### Calculated formation energy, density and mean nearest-neighbour distance for crystals that contain aluminium

This log entry collects the formation energy, density and mean nearest-neighbour distance of 8 crystals that contain aluminium, calculated at the PET-MAD-S 1.6 level in UPET. Unlike the other columns, the mean atomic mass was not obtained from the calculations. It follows from the formula.

| crystal | formation energy (eV/atom) | mean atomic mass (u) | density (g/cm³) | mean nearest-neighbour distance (Å) |
|---|---|---|---|---|
| Al3Os2 (I4/mmm) | −0.5601 | 92.28 | 11.199 | 2.5599 |
| Sc2AlGaSb4 (P4/mmm) | −0.4633 | 84.21 | 5.567 | 2.9051 |
| AlGaIn2As2P2 (Pmm2) | −0.4536 | 67.27 | 4.615 | 2.4570 |
| Y4AlN5 (R-3m) | −1.7633 | 45.26 | 5.608 | 2.3578 |
| Al3Ga2In3N8 (P3m1) | −0.7329 | 42.31 | 5.607 | 1.9585 |
| Ti3Al2RuN2 (P3m1) | −0.9558 | 40.83 | 5.210 | 2.2249 |
| Al2InN3 (Cm) | −1.0924 | 35.13 | 4.883 | 1.9301 |
| CsAlH4 (I-4m2) | −0.2347 | 27.32 | 2.289 | 1.8681 |

As a rule, though with exceptions, the mean atomic mass is higher in crystals whose mean nearest-neighbour distance is larger. Not every pair follows the tendency. The mean nearest-neighbour distance of Sc2AlGaSb4 is larger than that of Al3Os2 (2.9051 Å versus 2.5599 Å), while its mean atomic mass of 84.21 u is lower than the 92.28 u of Al3Os2. Range of mean nearest-neighbour distance: from 1.8681 Å for CsAlH4 up to 2.9051 Å for Sc2AlGaSb4.